We consider 6 point defects in crystals that contain oxygen. For each of them, gap between filled and empty levels, substitution energy and maximum atomic spin moment were calculated with PBEsol, using VASP.

```
crystal  crystal structure                      defect  gap between filled and empty levels (eV)  substitution energy (eV)  max. spin moment of an atom (μB)
MgZnO2                Pmmm  Cu-doped, cell of 48 atoms                                      0.18                      4.95                               0.6
Cs3TaO8              I-42m   F-doped, cell of 24 atoms                                      0.31                     -2.32                               0.4
ZnO              rock salt  Cu-doped, cell of 32 atoms                                      0.28                      2.05                               0.6
MgZn3O4               P3m1  Ag-doped, cell of 32 atoms                                      0.00                      6.43                               0.3
Li2PNO2             Cmc2_1  Si-doped, cell of 36 atoms                                      0.02                      1.30                               0.2
Ga2O3                 R-3c  Zn-doped, cell of 40 atoms                                      0.00                      3.05                               0.1
```

Next we compare the maximum atomic spin moment with the gap between filled and empty levels. Crystals with a larger maximum atomic spin moment mostly have a larger gap between filled and empty levels as well. An example against the trend is Cu-doped MgZnO2 compared with F-doped Cs3TaO8. With 0.6 μB against 0.4 μB, Cu-doped MgZnO2 has the larger maximum atomic spin moment. Its gap between filled and empty levels, however, is smaller: 0.18 eV against 0.31 eV. The defects have no net charge. Atoms removed or added are exchanged with the pure elements.